This table contains calculated band gaps for 13 crystals of space group P-3m1. Method: r2SCAN+D3(BJ). Code: GPAW 26.7.0. The mean atomic mass is not a calculated result. It follows from the chemical formula.

| crystal | mean atomic mass (u) | band gap (eV) |
|---|---|---|
| Mg2H2O3 | 14 | 5.0 |
| TiReS4 | 60 | 0.0 |
| YBr | 84 | 0.0 |
| TiP2O6F2 | 22 | 2.8 |
| NbSnS4 | 57 | 0.0 |
| NbWSe4 | 99 | 0.0 |
| TiAs2O6F2 | 30 | 2.9 |
| Zr3TiSe8 | 79 | 0.3 |
| Zr3SnS8 | 54 | 0.0 |
| Mo2Se3S | 77 | 0.7 |
| Ga2NiS4 | 47 | 1.1 |
| NbMoS4 | 53 | 0.0 |
| TiN2O6F2 | 19 | 1.7 |

Values of band gap along a group: TiN2O6F2 1.7 eV, TiP2O6F2 2.8 eV, TiAs2O6F2 2.9 eV. Each step down the group increases the band gap. The table shows a broad inverse relation between mean atomic mass and band gap: a higher mean atomic mass usually accompanies a smaller band gap.

The trend does not hold for Mo2Se3S relative to NbMoS4: mean atomic mass 77 u against 53 u, band gap 0.7 eV against 0.0 eV. The crystal with the higher mean atomic mass thus has the larger band gap. Within the table, the 4 crystals that contain oxygen show a mean band gap of 3.1 eV, compared with 0.2 eV for those that do not.